**Crystals that contain arsenic and their mean nearest-neighbour distance and density**

Here we collect the mean nearest-neighbour distance and density of 18 crystals that contain arsenic. The values come from calculations with AM05, run in SIESTA. The mean atomic mass is not a calculated result. It follows from the formula.

```
crystal,structure,mean nearest-neighbour distance (Å),mean atomic mass (u),density (g/cm³)
Bi3As,Cm,2.907,175.5,9.209
Sr2Hf2Pb2As,Cc,2.886,145.9,8.694
GaIn3Bi3As,Pmm2,2.791,139.5,6.692
Ta5As4,I4/m,2.645,133.8,12.311
Sn4As,I4/mmm,3.133,110.0,7.261
GaIn5Sb3As3,Cm,2.657,102.8,5.503
Cs5Ca2As3,I4/mmm,3.455,96.9,4.166
Ga3InSb3As,P3m1,2.622,95.5,5.447
GaInSbAs,Pmm2,2.604,95.3,5.444
Ga5Sb4As,I-4m2,2.620,91.1,5.394
Ga3InSb2As2,P3m1,2.575,89.7,5.401
GaIn3As4,P-43m,2.556,89.2,5.431
AlIn2SbAs2,Imm2,2.617,88.0,5.046
Ga2SbAs,P3m1,2.529,84.0,5.320
GaAs,zinc blende,2.472,72.3,5.165
Al5Ga3Sb4As4,Pm,2.539,70.7,4.447
GaBSbAs,P3m1,2.272,69.3,5.776
MgGeAs2,P3m1,2.474,61.7,3.946
```

Of all crystals here, Ta5As4 has the highest density, with 12.311 g/cm³. At the other end is MgGeAs2, with 3.946 g/cm³. There is a trend between the density and the mean atomic mass. Crystals with a higher density mostly show a higher mean atomic mass. GaBSbAs and Cs5Ca2As3 break the pattern. The density is 5.776 g/cm³ for GaBSbAs and 4.166 g/cm³ for Cs5Ca2As3. The mean atomic mass is 69.3 u for GaBSbAs and 96.9 u for Cs5Ca2As3, so that of GaBSbAs is lower. Cs5Ca2As3 is less dense than GaBSbAs, although its atoms are heavier. The reason is that they take up more room: 38.640 Å³ per atom against 19.923 Å³.